Each of the 11 films that contain cadmium below was calculated with PBE0@PBE in GPAW 26.7.0, and the table gives the resulting ionisation energy and minimum direct gap. All structures used here come from an earlier relaxation with r2SCAN.

| crystal | crystal structure | film | ionisation energy (eV) | minimum direct gap (eV) |
|---|---|---|---|---|
| BaCd2P2(10-11) | P-3m1 | 6.9 Å | 4.303 | 2.33 |
| ZnCd2Te2Se(010) | Imm2 | 8.8 Å | 6.085 | 2.58 |
| Cd2HgTe2S(010) | Imm2 | 4.5 Å | 6.074 | 2.89 |
| CdSe(110) | zinc blende | 6.5 Å | 6.591 | 2.98 |
| Cd2HgS3(11-20) | P3m1 | 6.2 Å | 6.772 | 2.99 |
| CdTe(10-10) | wurtzite | 4.0 Å | 6.191 | 3.15 |
| Zn2CdSe3(11-20) | P3m1 | 8.2 Å | 6.751 | 3.28 |
| ZnCdTe2(11-20) | P3m1 | 6.6 Å | 6.324 | 3.37 |
| MgCdSeS(11-20) | P3m1 | 10.4 Å | 6.879 | 3.54 |
| Cd2Sn3O8(100) | C2/m | 10.6 Å | 7.995 | 4.03 |
| CaCd2C3N6(010) | C2/m | 16.0 Å | 6.413 | 4.48 |

The highest ionisation energy in the set belongs to Cd2Sn3O8(100) at 7.995 eV, the lowest to BaCd2P2(10-11) at 4.303 eV. The ionisation energy and the minimum direct gap tend to go together. A higher ionisation energy usually comes with a larger minimum direct gap. One case against the tendency: Cd2HgS3(11-20) has an ionisation energy of 6.772 eV and ZnCdTe2(11-20) one of 6.324 eV, but the minimum direct gap of Cd2HgS3(11-20) (2.99 eV) is smaller than that of ZnCdTe2(11-20) (3.37 eV).